Band gap and effective electron mass across a set of crystals that contain lanthanum

Calculated with WC in SIESTA, the band gap and effective electron mass of 18 crystals that contain lanthanum are collected in the table below. Relaxation of the crystal structures had been done beforehand with PBEsol.

```
crystal	structure	band gap (eV)	electron mass (mₑ)
La2ScAlO6	Pm	3.922	0.6
BaLa2HfO6	P2_1/c	3.650	0.7
LaYNb2O8	C2	3.461	1.2
NaLaHf2O6	P4/mmm	3.455	0.6
La2LuAlO6	Pm	3.396	0.5
LaYSc2O6	P3m1	3.242	1.5
LaScAl2O6	I-42m	3.099	1.3
La2Ti2O7	Cmc2_1	2.764	1.4
LaYAl2O6	P3m1	2.703	0.4
KLaZrHfO6	F-43m	2.611	2.3
Na2La2Ti3O10	I4/mmm	2.090	0.6
NaLaTi2O6	P4/mmm	1.915	0.6
LaScIn2O6	P-3m1	1.855	0.3
LaNbO4	P-4m2	1.305	0.6
LaYGa2O6	P3m1	1.219	0.3
LaIn2AsO6	P-3m1	1.117	1.0
LaIn2SbO6	P-3m1	0.790	0.6
LaAl2FeO6	I-42m	0.581	2.0
```

For these crystals, knowing the effective electron mass says little about the band gap.